Using VASP with LAK, the Poisson's ratio, elastic constant C44 and mean nearest-neighbour distance were calculated for 15 crystals with the zinc-blende structure, and the table below gives the values.

| crystal | Poisson's ratio | C44 (GPa) | mean nearest-neighbour distance (Å) |
|---|---|---|---|
| CdS | 0.387 | 21 | 2.5868 |
| HgS | 0.370 | 23 | 2.6183 |
| InAs | 0.284 | 34 | 2.6906 |
| AlSb | 0.234 | 42 | 2.7138 |
| SiSn | 0.212 | 53 | 2.6415 |
| GaAs | 0.215 | 60 | 2.4930 |
| AlP | 0.241 | 72 | 2.3805 |
| SiGe | 0.181 | 78 | 2.4322 |
| HfC | 0.360 | 78 | 2.1892 |
| SnC | 0.208 | 130 | 2.2084 |
| GaN | 0.278 | 142 | 1.9748 |
| BAs | 0.119 | 159 | 2.0913 |
| BP | 0.102 | 205 | 1.9722 |
| SiC | 0.137 | 266 | 1.8908 |
| BN | 0.106 | 474 | 1.5705 |

- Where the elastic constant C44 is higher, the mean nearest-neighbour distance is mostly smaller.
- Compared with CdS, AlSb has the higher elastic constant C44 (42 GPa against 21 GPa). Even so, its mean nearest-neighbour distance is larger: 2.7138 Å against 2.5868 Å.
- AlSb has the largest mean nearest-neighbour distance in the table, 2.7138 Å, and BN the smallest mean nearest-neighbour distance, 1.5705 Å.
- Along the series BN 1.5705 Å, BP 1.9722 Å, BAs 2.0913 Å, in which one element moves down its group, the mean nearest-neighbour distance rises at each step.